Maximum atomic spin moment, density of states near the Fermi level and Fermi velocity across crystals that contain cobalt

VASP calculations with revTPSS gave the maximum atomic spin moment, density of states near the Fermi level and Fermi velocity of the 6 crystals that contain cobalt set out in the table. The crystal structures had been relaxed beforehand with PBEsol. Unlike the other columns, the mean atomic mass is not a computed quantity but follows from the formula.

| crystal | structure | max. spin moment of an atom (μB) | mean atomic mass (u) | DOS within 0.2 eV of the Fermi level (states/eV per atom) | mean Fermi velocity (×10⁵ m/s) |
|---|---|---|---|---|---|
| AlCo | P3m1 | 1.35 | 43.0 | 0.9 | 2.443 |
| FeCo | Cmme | 2.46 | 57.4 | 0.9 | 3.227 |
| CoNi | CsCl type | 1.72 | 58.8 | 1.5 | 2.305 |
| FeCoNiPd | Pmmm | 2.91 | 70.0 | 0.5 | 4.109 |
| CoNiPd | I4mm | 1.98 | 74.7 | 1.1 | 2.385 |
| FeCoAuPd | Pmmm | 3.07 | 104.5 | 0.8 | 3.359 |

Taken across the table, the crystals with the higher Fermi velocity mostly show the larger maximum atomic spin moment too. It does not hold for AlCo against CoNi: Fermi velocity 2.443 ×10⁵ m/s against 2.305 ×10⁵ m/s, but maximum atomic spin moment 1.35 μB against 1.72 μB, so the maximum atomic spin moment of AlCo is smaller. The 3 crystals that contain iron have a mean maximum atomic spin moment of 2.81 μB, against 1.68 μB for the others.